# Crystals of space group F-43m, calculated Drude plasma energy and lattice parameter a

For 10 crystals of space group F-43m, the Drude plasma energy and lattice parameter a were calculated with PBEsol in GPAW. The values are given below. The mean atomic mass is not a calculated result. It follows from the formula.

```
crystal  mean atomic mass (u)  Drude plasma energy (eV)  a (Å)
Li2AlAg                    37                       7.6   6.25
Li2InAg                    59                       7.4   6.48
Li2GaPd                    48                       7.4   6.04
Li2GaPt                    70                       7.4   6.02
Li2AgSn                    60                       6.6   6.49
Li2GaRh                    47                       6.5   5.95
Li2InRh                    58                       6.1   6.24
Li2PtSb                    83                       6.1   6.29
TaReW2                    184                       5.3   6.32
TiIrWMo                   130                       4.3   6.21
```

- Where the Drude plasma energy is higher, the mean atomic mass is mostly lower.
- An exception is Li2InAg: its Drude plasma energy is higher than that of Li2GaRh (7.4 eV against 6.5 eV), yet its mean atomic mass is higher (59 u against 47 u).
- Of all entries, the Drude plasma energy is highest for Li2AlAg, at 7.6 eV, and lowest for TiIrWMo, at 4.3 eV.